Calculated defect formation energy, outward shift of the neighbours, maximum shift of a host atom and density of states near the Fermi level of point defects in crystals that contain silicon

Below are 8 point defects in crystals that contain silicon with their defect formation energy, outward shift of the neighbours, maximum shift of a host atom and density of states near the Fermi level. I computed every value in the unnamed code at the PBEsol level.

<table>
<tr><th>crystal</th><th>crystal structure</th><th>defect</th><th>defect formation energy (eV)</th><th>mean outward shift of neighbours (Å)</th><th>max. shift of a host atom (Å)</th><th>DOS within 0.4 eV of the Fermi level (states/eV per atom)</th></tr>
<tr><td>Ti3MoSi2C6</td><td>C2</td><td>C vacancy (site 1 of 3), cell of 35 atoms</td><td>1.03</td><td>−0.09</td><td>0.15</td><td>0.5</td></tr>
<tr><td>PdPt3Si3Ge</td><td>Pm</td><td>Ge vacancy, cell of 31 atoms</td><td>0.90</td><td>−0.05</td><td>0.16</td><td>0.2</td></tr>
<tr><td>Ti3SiC2</td><td>P6_3/mmc</td><td>C-on-Si antisite, cell of 48 atoms</td><td>3.13</td><td>−0.05</td><td>0.17</td><td>0.3</td></tr>
<tr><td>VW4Si7Ge3</td><td>Cm</td><td>Si vacancy (site 6 of 7), cell of 29 atoms</td><td>2.88</td><td>−0.03</td><td>0.21</td><td>0.4</td></tr>
<tr><td>Ti2WMoSi4</td><td>Pmm2</td><td>Si vacancy (next to 1 Mo, 6 Si, 4 Ti and 1 W), cell of 31 atoms</td><td>2.40</td><td>−0.10</td><td>0.58</td><td>0.5</td></tr>
<tr><td>NiPtSi2</td><td>Pmc2_1</td><td>Pt-on-Ni antisite, cell of 32 atoms</td><td>−0.17</td><td>0.07</td><td>0.12</td><td>0.3</td></tr>
<tr><td>Ni3Pd2PtSi3</td><td>Amm2</td><td>Pt-on-Si antisite (next to 6 Ni, 2 Pd and 1 Pt), cell of 36 atoms</td><td>4.12</td><td>0.13</td><td>0.42</td><td>0.4</td></tr>
<tr><td>Si4GeC3</td><td>Amm2</td><td>Si vacancy (next to 4 C), cell of 47 atoms</td><td>3.43</td><td>0.37</td><td>0.43</td><td>0.2</td></tr>
</table>

I find the largest maximum shift of a host atom for the Si vacancy in Ti2WMoSi4 (0.58 Å) and the smallest maximum shift of a host atom for the Pt-on-Ni antisite in NiPtSi2 (0.12 Å). Most crystals with a larger maximum shift of a host atom also come out with a higher defect formation energy. Against this tendency, the defect formation energy of the Si vacancy in Ti2WMoSi4 (2.40 eV) is lower than that of the C-on-Si antisite in Ti3SiC2 (3.13 eV), although the Si vacancy in Ti2WMoSi4 has a larger maximum shift of a host atom (0.58 Å against 0.17 Å).